In this section I turn to 8 films with (11-20) faces. Their band gap, ionisation energy and electron affinity, as listed below, come from calculations with HSE06 that I carried out in the unnamed code. The crystal structures used here had previously been relaxed with PBEsol.

| crystal | crystal structure | film | band gap (eV) | ionisation energy (eV) | electron affinity (eV) |
|---|---|---|---|---|---|
| Gd2O3(11-20) | P-3m1 | 5.6 Å | 3.01 | 4.348 | 1.333 |
| Cs2TiBr3Cl3(11-20) | R3m | 14.8 Å | 2.92 | 7.275 | 4.352 |
| CdPbSeS(11-20) | R3m | 10.4 Å | 2.26 | 5.585 | 3.326 |
| Si2Ge(11-20) | P3m1 | 5.8 Å, H-capped | 2.16 | 5.184 | 3.028 |
| CdHgTeS(11-20) | R3m | 6.5 Å | 1.79 | 5.839 | 4.046 |
| B2PN(11-20) | P3m1 | 5.8 Å | 1.63 | 5.778 | 4.152 |
| K2ZnCdBi2(11-20) | P-6m2 | 7.2 Å | 0.77 | 4.062 | 3.291 |
| HfTiCo2Sb2(11-20) | R3m | 6.3 Å | 0.52 | 4.299 | 3.777 |

No crystal in the table exceeds Cs2TiBr3Cl3(11-20) in electron affinity (4.352 eV), and none falls below Gd2O3(11-20) (1.333 eV). By and large, electron affinity and ionisation energy move in the same direction in this table. A counterexample: K2ZnCdBi2(11-20) (electron affinity 3.291 eV, ionisation energy 4.062 eV) and Gd2O3(11-20) (electron affinity 1.333 eV, ionisation energy 4.348 eV). The electron affinity of K2ZnCdBi2(11-20) is larger, yet its ionisation energy is lower. Likewise, HfTiCo2Sb2(11-20) has a larger electron affinity than Si2Ge(11-20), at 3.777 eV against 3.028 eV, while its ionisation energy of 4.299 eV is nonetheless lower than the value of 5.184 eV for Si2Ge(11-20). The electron affinity hardly distinguishes CdPbSeS(11-20) from K2ZnCdBi2(11-20), being 3.326 eV and 3.291 eV respectively. Their ionisation energy does: 5.585 eV for CdPbSeS(11-20), 4.062 eV for K2ZnCdBi2(11-20).